For 12 crystals that contain tantalum, the longitudinal speed of sound, Debye temperature and Poisson's ratio were calculated with PET-MAD-S 1.6, using UPET 0.3.1. The results are gathered in the table below. We should keep in mind that the mean atomic mass is taken from the formula. It is not a calculated result.

```
crystal,structure,longitudinal speed of sound (km/s),mean atomic mass (u),elastic Debye temperature (K),Poisson's ratio
Ta5NbC3,Cm,5.351,114.9,393.6,0.303
Hf2TaC3,I4/mmm,5.833,95.7,506.6,0.214
ZrTa4C5,C2/m,5.936,87.5,501.7,0.251
TaNbSi2,P4/mmm,5.276,82.5,344.8,0.333
HfTaC2,P2/m,5.707,95.9,489.9,0.232
TaV6,I4/mmm,4.631,69.5,256.7,0.406
TaMo2CN2,P3m1,6.662,68.8,581.8,0.248
TaVIn2O8,Amm2,4.867,49.1,366.4,0.284
TaNbSb2,Imm2,4.365,129.3,278.4,0.302
Zr3Ta5Si8,Pm,5.899,87.7,448.8,0.249
TaC,P6_3/mmc,5.596,96.5,418.4,0.307
Ta4CN,P31m,5.260,125.0,402.3,0.284
```

Crystals with a higher Debye temperature tend to have a lower Poisson's ratio. An exception is TaC. Its Debye temperature (418.4 K) is higher than that of TaVIn2O8 (366.4 K), while its Poisson's ratio (0.307) is higher than that of TaVIn2O8 (0.284). On average, the Poisson's ratio is 0.263 for the 7 crystals that contain carbon and 0.315 for the rest.